Results for crystals of space group P2_13: formation energy and mean nearest-neighbour distance

This table contains 18 crystals of space group P2_13. Their formation energy and mean nearest-neighbour distance were not taken from experiment but calculated with MACE-MPA-0 in MACE.

| crystal | formation energy (eV/atom) | mean nearest-neighbour distance (Å) |
|---|---|---|
| SiO2 | −2.978 | 1.6197 |
| GaHO2 | −1.610 | 1.3878 |
| LaRhSi | −0.990 | 2.6156 |
| RhSbSe | −0.559 | 2.5915 |
| PtSnSe | −0.539 | 2.6401 |
| MnSi | −0.511 | 2.2938 |
| PdSnSe | −0.485 | 2.6401 |
| RhSn | −0.480 | 2.7277 |
| IrSbSe | −0.461 | 2.5881 |
| AlCo | −0.441 | 2.4027 |
| PdSbSe | −0.421 | 2.6549 |
| MoSi | −0.399 | 2.4455 |
| PdSi | −0.397 | 2.5108 |
| PdAsSe | −0.370 | 2.4833 |
| PdTeSe | −0.325 | 2.6765 |
| NiSnSe | −0.322 | 2.4913 |
| PdSeS | −0.220 | 2.3478 |
| MnGe | −0.161 | 2.4173 |

In this table, the formation energy does not follow the mean nearest-neighbour distance in any clear way. The series NiSnSe −0.322 eV/atom, PdSnSe −0.485 eV/atom, PtSnSe −0.539 eV/atom differs only in one element, taken from successive periods of the same group. The formation energy becomes smaller at every step. At the upper end of the range of formation energy lies MnGe with −0.161 eV/atom. At the lower end lies SiO2 with −2.978 eV/atom.